Computed density of states near the Fermi level and maximum atomic spin moment for crystals that contain gold

In VASP, with PBE, the density of states near the Fermi level and maximum atomic spin moment were calculated for 10 crystals that contain gold, and the table reports the results.

```json
[
  {"crystal": "V6AuSi (Pm-3)", "DOS within 0.2 eV of the Fermi level (states/eV per atom)": 1.54, "max. spin moment of an atom (μB)": 0.28},
  {"crystal": "FeAuSi2 (Pmn2_1)", "DOS within 0.2 eV of the Fermi level (states/eV per atom)": 0.25, "max. spin moment of an atom (μB)": 1.09},
  {"crystal": "ErAuSn (half-Heusler)", "DOS within 0.2 eV of the Fermi level (states/eV per atom)": 1.92, "max. spin moment of an atom (μB)": 2.57},
  {"crystal": "ZnFeNiAu (Pmm2)", "DOS within 0.2 eV of the Fermi level (states/eV per atom)": 0.91, "max. spin moment of an atom (μB)": 2.79},
  {"crystal": "Fe2Au3 (I4/mmm)", "DOS within 0.2 eV of the Fermi level (states/eV per atom)": 0.75, "max. spin moment of an atom (μB)": 2.94},
  {"crystal": "NdNiAuSi3 (P-6m2)", "DOS within 0.2 eV of the Fermi level (states/eV per atom)": 0.97, "max. spin moment of an atom (μB)": 3.12},
  {"crystal": "FeNiAuPt (Pmmm)", "DOS within 0.2 eV of the Fermi level (states/eV per atom)": 0.96, "max. spin moment of an atom (μB)": 3.20},
  {"crystal": "MnFe2Au (Pmm2)", "DOS within 0.2 eV of the Fermi level (states/eV per atom)": 0.88, "max. spin moment of an atom (μB)": 3.44},
  {"crystal": "Cs2MnAuCl6 (P-3m1)", "DOS within 0.2 eV of the Fermi level (states/eV per atom)": 0.53, "max. spin moment of an atom (μB)": 4.13},
  {"crystal": "SmAuSi (P4/nmm)", "DOS within 0.2 eV of the Fermi level (states/eV per atom)": 2.74, "max. spin moment of an atom (μB)": 5.42}
]
```

In this table, the maximum atomic spin moment and the density of states near the Fermi level show no clear relation. Of all entries, SmAuSi shows the largest maximum atomic spin moment and V6AuSi the smallest, with 5.42 μB and 0.28 μB respectively.